The following table contains calculated values of the change in volume per atom, distance to the site's neighbours, substitution energy and density of states near the Fermi level for 14 point defects in crystals that contain silicon. The calculations were carried out in the unnamed plane-wave code with r2SCAN.

| crystal | crystal structure | defect | change in volume (%) | mean distance to neighbours (Å) | substitution energy (eV) | DOS within 0.4 eV of the Fermi level (states/eV per atom) |
|---|---|---|---|---|---|---|
| Si3C | Imm2 | P-doped, cell of 32 atoms | -0.22 | 1.97 | 1.02 | 0.120 |
| TaSi5C6 | P3m1 | P-doped, cell of 48 atoms | 2.37 | 2.15 | 1.70 | 0.154 |
| CoSi | CsCl type | Mn-doped, cell of 32 atoms | -0.46 | 2.37 | -0.24 | 0.255 |
| Si5Sn | P-3m1 | B-doped, cell of 36 atoms | -2.43 | 2.20 | 0.11 | 0.068 |
| Si4GeC3 | Pm | B-doped, cell of 32 atoms | -2.28 | 1.85 | 1.21 | 0.062 |
| Si2GeSn | P-6m2 | Bi-doped, cell of 32 atoms | 0.79 | 2.69 | 0.99 | 0.147 |
| AlCo2Si2 | P-3m1 | Ni-doped, cell of 45 atoms | 0.16 | 2.47 | -0.26 | 0.292 |
| SrAl2GaSi | P-3m1 | Sn-doped, cell of 40 atoms | 1.06 | 2.73 | -0.12 | 0.291 |
| Ni4Si3Ge | R3 | Sb-doped, cell of 32 atoms | 2.64 | 2.56 | 1.65 | 0.383 |
| HfTiSi2Ge2 | F222 | Mn-doped, cell of 36 atoms | -0.28 | 2.80 | 1.81 | 0.328 |
| W3MoSi8 | Cmmm | Al-doped, cell of 36 atoms | 0.38 | 2.64 | 0.01 | 0.134 |
| W4Si7Ge | Amm2 | In-doped, cell of 36 atoms | 1.86 | 2.71 | 2.22 | 0.175 |
| Zr2PtIr3Si4 | P-4m2 | Ti-doped, cell of 30 atoms | -0.56 | 3.10 | 1.22 | 0.379 |
| Si4GeC2 | R3m | Al-doped, cell of 42 atoms | 0.10 | 2.32 | 0.78 | 0.175 |

Of the crystals listed, In-doped W4Si7Ge has the highest substitution energy, at 2.22 eV, and Ni-doped AlCo2Si2 the lowest, at -0.26 eV. In this set of crystals, the substitution energy shows no clear dependence on the change in volume per atom. Averaged over the 6 crystals that contain germanium, the substitution energy is 1.44 eV, and averaged over the others, 0.43 eV. All defects were treated as neutral. Their energies are given for atoms exchanged with the pure elements.